# Maximum atomic spin moment, density of states near the Fermi level and degree of spin polarisation near the Fermi level for crystals of space group Imm2

Below are 7 crystals of space group Imm2 with their maximum atomic spin moment, density of states near the Fermi level and degree of spin polarisation near the Fermi level. Each value was computed in GPAW 26.7.0 at the LDA level. Before these calculations, the geometries were relaxed with PBEsol.

```
crystal   max. spin moment of an atom (μB)  DOS within 0.2 eV of the Fermi level (states/eV per atom)  degree of spin polarisation (%)
NbCrWN3                               2.37                                                      0.463                             27.4
Nb2CrCN2                              1.64                                                      0.470                              4.5
CrW2CN2                               2.10                                                      0.526                             25.9
TaNbCrN3                              2.12                                                      0.617                             33.4
Co3Pd                                 1.73                                                      0.905                             68.1
Co2CuRu                               1.17                                                      1.413                             12.4
Ni3Pd                                 0.71                                                      1.951                             81.6
```

The maximum atomic spin moment spans from 0.71 μB for Ni3Pd to 2.37 μB for NbCrWN3. In most cases, where the density of states near the Fermi level is higher, the maximum atomic spin moment is smaller. Compare TaNbCrN3 and Nb2CrCN2. TaNbCrN3 has the higher density of states near the Fermi level, 0.617 states/eV per atom against 0.470 states/eV per atom. Its maximum atomic spin moment, 2.12 μB, is still larger than the 1.64 μB of Nb2CrCN2. NbCrWN3 and Nb2CrCN2 nearly match in density of states near the Fermi level (0.463 states/eV per atom, 0.470 states/eV per atom). In maximum atomic spin moment they are well apart (2.37 μB, 1.64 μB).